Data on effective electron mass and minimum direct gap for crystals of space group P3m1

Using FLEUR MaX-R8.1 with WC, we calculated the effective electron mass and minimum direct gap of 14 crystals of space group P3m1, and the results are collected in the table. Relaxation of the structures had been done with PBEsol ahead of these runs. Unlike the other columns, the mean atomic mass comes directly from the formula, not from calculation. Calculations of this kind do not show whether all of these crystals can be made. Some exist only on paper.

```
crystal     electron mass (mₑ)  mean atomic mass (u)  minimum direct gap (eV)
CaHfS3                     0.8                    63                     1.44
Ga2BP3                     0.4                    41                     0.87
LuYO3                      0.8                    62                     4.29
LuScO3                     1.0                    54                     3.93
MgZnHgS3                   0.1                    64                     0.79
Ga2InP3                    0.1                    58                     0.90
MgZn3Se2S2                 0.1                    55                     1.66
MgZnSe2                    0.1                    62                     1.55
Ca2AsCl                    0.3                    48                     1.74
Al3AsP2                    0.3                    36                     2.34
Ca2BiCl                    0.2                    81                     1.01
MgCdHgS3                   0.1                    72                     0.67
YScInN3                    0.5                    48                     1.99
La2YScO6                   1.6                    51                     3.29
```

Sorting by effective electron mass shows a tendency: the larger the effective electron mass, the larger the minimum direct gap, with some departures. Ga2BP3 and MgZn3Se2S2 run against this tendency: Ga2BP3 has the larger effective electron mass of the two (0.4 mₑ against 0.1 mₑ), yet its minimum direct gap is smaller (0.87 eV against 1.66 eV). Splitting the table, the 3 crystals that contain oxygen average 3.84 eV in minimum direct gap, while the others average 1.36 eV.